### The volume per atom and density of crystals of two elements from calculation

For 14 crystals of two elements, the table gives the volume per atom and density as calculated with PBE in VASP. Mean atomic masses are taken from the formulas, not from the calculations.

| crystal | structure | mean atomic mass (u) | volume per atom (Å³) | density (g/cm³) |
|---|---|---|---|---|
| InSe | P6/mmm | 96.90 | 28.2 | 5.72 |
| Be3Tl | P6_3/mmc | 57.85 | 14.0 | 6.84 |
| HfTa | P6_3/mmc | 179.72 | 27.8 | 10.72 |
| SiC | P4_12_12 | 20.05 | 10.5 | 3.18 |
| Sb5O | P4/mmm | 104.13 | 44.9 | 3.85 |
| V3Al13 | Imm2 | 31.47 | 15.4 | 3.39 |
| Ta5Si | F-43m | 155.47 | 18.7 | 13.78 |
| Si5C | Cmmm | 25.41 | 13.3 | 3.17 |
| ZrSi7 | P6/mmm | 35.98 | 15.4 | 3.88 |
| Ba2Ir | P6/mmm | 155.63 | 29.7 | 8.71 |
| Co4F | Im-3m | 50.95 | 13.0 | 6.52 |
| SbSe2 | I4_1/amd | 93.23 | 25.4 | 6.11 |
| GeSn5 | P4/mmm | 111.03 | 26.4 | 6.99 |
| PdTe5 | P-43m | 124.07 | 40.8 | 5.05 |

The crystals with a higher density mostly also have a higher mean atomic mass. Against this tendency, Be3Tl has a higher density than PdTe5 (6.84 g/cm³ and 5.05 g/cm³) and still a lower mean atomic mass (57.85 u and 124.07 u). Although the atoms of PdTe5 are heavier than those of Be3Tl, they occupy more room (40.8 Å³ against 14.0 Å³ per atom), which makes PdTe5 the less dense of the two. Co4F is a further exception: its density is higher than that of Sb5O (6.52 g/cm³ vs. 3.85 g/cm³), yet its mean atomic mass is lower than that of Sb5O (50.95 u vs. 104.13 u). Since density is mean atomic mass over volume per atom, the larger volume per atom of Sb5O (44.9 Å³, compared with 13.0 Å³ for Co4F) outweighs its heavier atoms and makes it less dense. Of all entries, Ta5Si has the highest density and Si5C the lowest density, with 13.78 g/cm³ and 3.17 g/cm³. Sb5O and ZrSi7 have nearly the same density (3.85 g/cm³ and 3.88 g/cm³) but clearly different values of mean atomic mass (104.13 u and 35.98 u). Volumes from PBE are typically slightly larger than measured ones, which makes the densities slightly too low.